Calculated mean nearest-neighbour distances of crystals of space group P-3m1

Values of mean nearest-neighbour distances were computed with PBEsol in VASP for 12 crystals of space group P-3m1. They are listed below. Values of the mean atomic mass follow from the composition and were not obtained from the calculations.

```
crystal   mean nearest-neighbour distance (Å)  mean atomic mass (u)
ZnSnTe2                                  2.96                 109.8
Li2Mg3Au                                 2.77                  47.3
InAu3Pd4                                 2.66                 141.4
HgPd2Te3                                 2.66                 132.7
Ta3Cu2                                   2.58                 134.0
WMo2Se9                                  2.43                  90.5
CoNiSe2                                  2.43                  68.9
ZnBe2Cu3                                 2.34                  45.7
YAlN2                                    2.23                  36.0
Si5C                                     2.13                  25.4
Mg5ZnO6                                  2.11                  23.6
CrMo2N3                                  2.09                  47.7
```

- With 2.96 Å, ZnSnTe2 has the largest mean nearest-neighbour distance in the table, while CrMo2N3 has the smallest, 2.09 Å.
- For most crystals in the table, a larger mean nearest-neighbour distance corresponds to a higher mean atomic mass.
- One exception is Li2Mg3Au. Its mean nearest-neighbour distance is larger than that of Ta3Cu2 (2.77 Å against 2.58 Å), but its mean atomic mass, 47.3 u, is lower than that of Ta3Cu2, 134.0 u.
- YAlN2 and CrMo2N3 also deviate from the trend: YAlN2 has the larger mean nearest-neighbour distance (2.23 Å against 2.09 Å), but its mean atomic mass is lower (36.0 u against 47.7 u).